For 8 crystals that contain lead we calculated the densities of states near the Fermi level with PBEsol in SIESTA, and the results are in the table below. We relaxed the structures with r2SCAN first and then ran the calculations on them. The mean atomic mass in the table comes straight from the formula, not from the calculations.

```
crystal,mean atomic mass (u),DOS within 0.2 eV of the Fermi level (states/eV per atom)
Al2SnPbO6 (R32),48,0.07
NaLaPb2O6 (P4/mmm),67,0.21
Ba2SnPbO6 (P4/mmm),70,0.24
TiNbPb2O6 (Pmm2),65,0.25
Mg2Pb (CdI2 type),85,0.32
SrAl2PbO6 (P4/mmm),44,0.57
LaCoPb2 (Cmcm),153,0.73
Ti3Co3Si2Pb (P-62m),65,0.76
```

Ti3Co3Si2Pb comes out with the highest density of states near the Fermi level, at 0.76 states/eV per atom, while Al2SnPbO6 has the lowest density of states near the Fermi level, at 0.07 states/eV per atom. The density of states near the Fermi level and the mean atomic mass show no obvious trend against each other in this set. Averaged over the 5 crystals that contain oxygen, the density of states near the Fermi level is 0.27 states/eV per atom. For the rest it is 0.60 states/eV per atom.